### Crystals of space group P-4m2 that contain antimony, calculated density and lattice parameter a

For 9 crystals of space group P-4m2 that contain antimony, we calculated the density and lattice parameter a with r2SCAN, using the unnamed plane-wave code. The results are collected in the table below.

```json
[
  {"crystal": "Ta2AgSb3", "density (g/cm³)": 11.089, "a (Å)": 3.863},
  {"crystal": "TiAl2GaSb4", "density (g/cm³)": 4.550, "a (Å)": 4.359},
  {"crystal": "Ga6BiSb5", "density (g/cm³)": 5.829, "a (Å)": 4.363},
  {"crystal": "Al6BiSb5", "density (g/cm³)": 4.534, "a (Å)": 4.392},
  {"crystal": "Al2GaTlSb4", "density (g/cm³)": 5.441, "a (Å)": 4.439},
  {"crystal": "LiLa2NiSb4", "density (g/cm³)": 6.867, "a (Å)": 4.440},
  {"crystal": "In6BiSb5", "density (g/cm³)": 5.828, "a (Å)": 4.661},
  {"crystal": "Li4Ag2BiSb", "density (g/cm³)": 6.330, "a (Å)": 4.743},
  {"crystal": "Tl6BiSb5", "density (g/cm³)": 7.416, "a (Å)": 4.764}
]
```

The lattice parameter a ranges from 3.863 Å for Ta2AgSb3 to 4.764 Å for Tl6BiSb5. We see no clear connection between the density and the lattice parameter a among these crystals. Replacing one element by the one below it in the same group does not move the lattice parameter a in a single direction: Al6BiSb5 4.392 Å, Ga6BiSb5 4.363 Å, In6BiSb5 4.661 Å, Tl6BiSb5 4.764 Å. Averaged over the 5 crystals that contain bismuth, the lattice parameter a is 4.585 Å. For the rest it is 4.275 Å.